# Calculated values of mean nearest-neighbour distance, minimum optical phonon frequency and maximum zone-centre phonon frequency without LO shift for crystals of four elements

Listed below are the mean nearest-neighbour distance, minimum optical phonon frequency and maximum zone-centre phonon frequency without LO shift of 12 crystals of four elements, each computed at the PET-OMat-S level with UPET.

| crystal | mean nearest-neighbour distance (Å) | min. optical phonon at Γ (cm⁻¹) | max. phonon at Γ, no LO shift (cm⁻¹) |
|---|---|---|---|
| Ba2Mn2BiSb3 (Immm) | 3.071 | -74.0 | 196.7 |
| BiSbTe2Se (Imm2) | 3.005 | -72.5 | 148.4 |
| HfNbSiGe (Pmmm) | 2.657 | -26.5 | 332.7 |
| CaLi4MgSi2 (R3m) | 2.646 | 109.4 | 409.3 |
| Nb4Co4NiRu (P4/mmm) | 2.613 | 56.7 | 215.3 |
| Ti3Al3RhRu5 (P4mm) | 2.610 | 59.6 | 363.0 |
| HfPbSbN (P3m1) | 2.487 | 17.7 | 602.5 |
| ZrHf2TiN4 (P2/m) | 2.234 | 107.3 | 561.9 |
| YScAlN3 (Cmmm) | 2.104 | -237.6 | 741.9 |
| HfNbV2O8 (P2) | 1.970 | -117.5 | 779.0 |
| VSn2SbO6 (Amm2) | 1.925 | -118.1 | 795.7 |
| B4As2PN (R3m) | 1.869 | 109.4 | 952.8 |

In this set of crystals, the minimum optical phonon frequency varied without any apparent dependence on the maximum zone-centre phonon frequency without LO shift.

In the table, imaginary phonon frequencies were listed as negative numbers. Their presence showed that the structure was not stable in the form considered.